**Calculated minimum direct gaps of crystals of space group R-3m**

Table contents: minimum direct gaps of 9 crystals of space group R-3m, from HSE06@PBE calculations performed with GPAW 26.7.0. The calculations used structures relaxed at the r2SCAN level. The mean atomic mass is not a calculated quantity. It follows directly from the chemical formula.

| crystal | mean atomic mass (u) | minimum direct gap (eV) |
|---|---|---|
| TlBiSe2 | 143 | 0.521 |
| KPt2S3 | 88 | 2.118 |
| GaAs | 72 | 1.154 |
| CsBiF4 | 70 | 6.098 |
| NaRhO2 | 39 | 3.219 |
| Ca2NCl | 32 | 3.705 |
| MgGeO2 | 32 | 2.544 |
| SrCa2P2O8 | 28 | 7.495 |
| B6As | 20 | 3.497 |

Among the listed crystals, minimum direct gap is largest for SrCa2P2O8 (7.495 eV) and smallest for TlBiSe2 (0.521 eV). The data show a general trend of mean atomic mass falling with increasing minimum direct gap. Compared with MgGeO2, CsBiF4 has a larger minimum direct gap (6.098 eV against 2.544 eV), while its mean atomic mass is higher (70 u against 32 u).